# Crystals that contain cadmium: Fermi velocities

For 10 crystals that contain cadmium we calculated the Fermi velocities with r2SCAN, using GPAW 26.7.0, and the results are collected in the following table. We took the crystal structures as relaxed beforehand with PBE. The column with the mean atomic mass needs no calculation, since the formula fixes it.

| crystal | mean Fermi velocity (×10⁵ m/s) | mean atomic mass (u) |
|---|---|---|
| CdAg2 (Immm) | 13.597 | 109.4 |
| MnCd2Cu (P4/mmm) | 7.474 | 85.8 |
| CdCuO2 (P4/mmm) | 6.401 | 52.0 |
| MnCdTe2 (P4/mmm) | 5.426 | 105.6 |
| CdTe (rock salt) | 5.022 | 120.0 |
| LiCd2Ru (Heusler) | 4.657 | 83.2 |
| CdTe (NiAs type) | 4.313 | 120.0 |
| CdSiN2 (P-6m2) | 3.971 | 42.1 |
| Cd2TeO (P3m1) | 3.556 | 92.1 |
| Zr3Cd (Cu3Au type) | 2.833 | 96.5 |

CdAg2 has the highest Fermi velocity here, 13.597 ×10⁵ m/s, while Zr3Cd has the lowest Fermi velocity, 2.833 ×10⁵ m/s. In this table the Fermi velocity and the mean atomic mass are not related in any clear way.